### Calculated volume per atom and density for crystals of space group P-6m2

Values of volume per atom and density were calculated for 7 crystals of space group P-6m2 using PBE in VASP and are tabulated here. The mean atomic mass is computed from the formula and is not an output of the calculations.

```json
[
  {"crystal": "Ho2O", "mean atomic mass (u)": 115.29, "volume per atom (Å³)": 19.9, "density (g/cm³)": 9.6},
  {"crystal": "Sc3W", "mean atomic mass (u)": 79.68, "volume per atom (Å³)": 21.1, "density (g/cm³)": 6.3},
  {"crystal": "Bi2S3", "mean atomic mass (u)": 102.83, "volume per atom (Å³)": 27.3, "density (g/cm³)": 6.2},
  {"crystal": "NaInCd", "mean atomic mass (u)": 83.41, "volume per atom (Å³)": 26.0, "density (g/cm³)": 5.3},
  {"crystal": "Ti5Si", "mean atomic mass (u)": 44.57, "volume per atom (Å³)": 16.2, "density (g/cm³)": 4.6},
  {"crystal": "Si5N", "mean atomic mass (u)": 25.74, "volume per atom (Å³)": 12.4, "density (g/cm³)": 3.4},
  {"crystal": "Al", "mean atomic mass (u)": 26.98, "volume per atom (Å³)": 16.6, "density (g/cm³)": 2.7}
]
```

At 9.6 g/cm³, the density of Ho2O is the highest in the set. The density of Al, 2.7 g/cm³, is the lowest. Ranked by mean atomic mass, the crystals largely follow the same ranking in density, but the match is not exact. The tendency does not hold for Bi2S3 and Sc3W. Although Bi2S3 has a higher mean atomic mass (102.83 u against 79.68 u), its density is lower (6.2 g/cm³ against 6.3 g/cm³).

PBE usually gives volumes slightly larger than measured, and so densities slightly too low.